This table holds calculated volume per atom and density for 10 crystals that contain gold. The method is rSCAN, and the program is VASP 6.6.1. Mean atomic mass is given for reference. It is determined by the formula, not computed.

| crystal | volume per atom (Å³) | density (g/cm³) | mean atomic mass (u) |
|---|---|---|---|
| AuHg3 (Cu3Au type) | 21.9 | 15.13 | 199.7 |
| In2Au (antifluorite) | 23.9 | 9.89 | 142.2 |
| CuAu3Sn4 (P-3m1) | 21.8 | 10.76 | 141.2 |
| InAuPd (half-Heusler) | 20.8 | 11.11 | 139.4 |
| Ag2Au (CdI2 type) | 17.3 | 13.19 | 137.6 |
| AuSn4 (Ccce) | 25.4 | 8.78 | 134.4 |
| Zn3Au (Cu3Au type) | 14.9 | 10.98 | 98.3 |
| Cu3Au (Cu3Au type) | 13.1 | 12.32 | 96.9 |
| Mg4Ag3Au (Im-3m) | 17.8 | 7.21 | 77.2 |
| Li2GaAu (F-43m) | 14.7 | 7.91 | 70.1 |

The volume per atom ranges from 13.1 Å³ for Cu3Au up to 25.4 Å³ for AuSn4. Crystals with a higher mean atomic mass mostly have a larger volume per atom too. CuAu3Sn4 and AuSn4 go against this. CuAu3Sn4 has the higher mean atomic mass, 141.2 u to 134.4 u, while its volume per atom of 21.8 Å³ is smaller than the 25.4 Å³ of AuSn4.